## Computed bulk modulus, shear modulus and formation energy, crystals of space group C222

Calculated bulk modulus, shear modulus and formation energy for 17 crystals of space group C222 are tabulated here. Method: SevenNet-0, program: SevenNet 0.13.0.

| crystal | bulk modulus (GPa) | shear modulus (GPa) | formation energy (eV/atom) |
|---|---|---|---|
| Zr2HfSiO8 | 185.3 | 48.8 | -3.13 |
| Ti3NbO8 | 157.5 | 36.8 | -2.94 |
| ZrHfGe2O8 | 166.3 | 51.0 | -2.46 |
| Ti2CO6 | 94.2 | 22.1 | -2.38 |
| Al6P5N | 99.6 | 36.0 | -0.67 |
| Al8NiCuIr2 | 102.8 | 12.1 | -0.58 |
| ZrTi2MoSi8 | 148.2 | 52.5 | -0.58 |
| ZnCd3HgTe4Se | 36.9 | 10.7 | -0.45 |
| Hf3VSi4Ge4 | 140.1 | 49.9 | -0.43 |
| W2MoSi6 | 207.2 | 41.2 | -0.43 |
| Ga6P5N | 71.6 | 30.1 | -0.32 |
| Li4AuPd3Pb4 | 41.9 | 4.6 | -0.31 |
| In6AsP5 | 55.7 | 27.6 | -0.22 |
| AuPdSn8 | 49.3 | 7.8 | -0.18 |
| NiAuSn8 | 52.3 | 9.4 | -0.13 |
| In6P5N | 57.9 | 22.9 | -0.09 |
| CuAuSn8 | 48.0 | 7.5 | -0.04 |

The formation energy is highest for CuAuSn8 and lowest for Zr2HfSiO8, at -0.04 eV/atom and -3.13 eV/atom. In most cases a higher formation energy comes with a lower bulk modulus. The comparison between In6P5N and ZnCd3HgTe4Se breaks the pattern. The formation energy is -0.09 eV/atom for In6P5N and -0.45 eV/atom for ZnCd3HgTe4Se, but the bulk modulus of In6P5N, 57.9 GPa, is higher than the 36.9 GPa found for ZnCd3HgTe4Se. Likewise, W2MoSi6 has a higher formation energy than Ti2CO6 (-0.43 eV/atom against -2.38 eV/atom) while its bulk modulus (207.2 GPa) is higher than that of Ti2CO6 (94.2 GPa). The formation energy grows steadily down the group: Al6P5N -0.67 eV/atom, Ga6P5N -0.32 eV/atom, In6P5N -0.09 eV/atom. The mean formation energy is -2.73 eV/atom among the 4 crystals that contain oxygen and -0.34 eV/atom among the rest.